## Crystals that contain tellurium: mean nearest-neighbour distance, density and minimum direct gap

For 8 crystals that contain tellurium, vdW-DF-cx calculations in SIESTA 5.4.2 yield the mean nearest-neighbour distance, density and minimum direct gap shown in the table.

| crystal | mean nearest-neighbour distance (Å) | density (g/cm³) | minimum direct gap (eV) |
|---|---|---|---|
| Mg2Cd3Te4Se (R3m) | 2.7410 | 4.95 | 0.71 |
| Ge4TeSe3 (Pm) | 2.6411 | 5.48 | 0.67 |
| InTe (R3m) | 2.8345 | 5.62 | 0.21 |
| InTe (P6_3/mmc) | 2.8335 | 5.65 | 0.29 |
| CdTe (wurtzite) | 2.8135 | 5.80 | 0.82 |
| Sn2TeSe (Pmn2_1) | 2.9009 | 6.23 | 0.66 |
| MoTeSe (P-3m1) | 2.6238 | 7.29 | 1.22 |
| Hf3TeSe4S (Cm) | 2.6313 | 7.37 | 1.08 |

Crystals with a larger mean nearest-neighbour distance mostly have a smaller minimum direct gap. Compare CdTe and Ge4TeSe3. The mean nearest-neighbour distance of CdTe is larger, 2.8135 Å against 2.6411 Å, yet its minimum direct gap of 0.82 eV is larger than the 0.67 eV of Ge4TeSe3.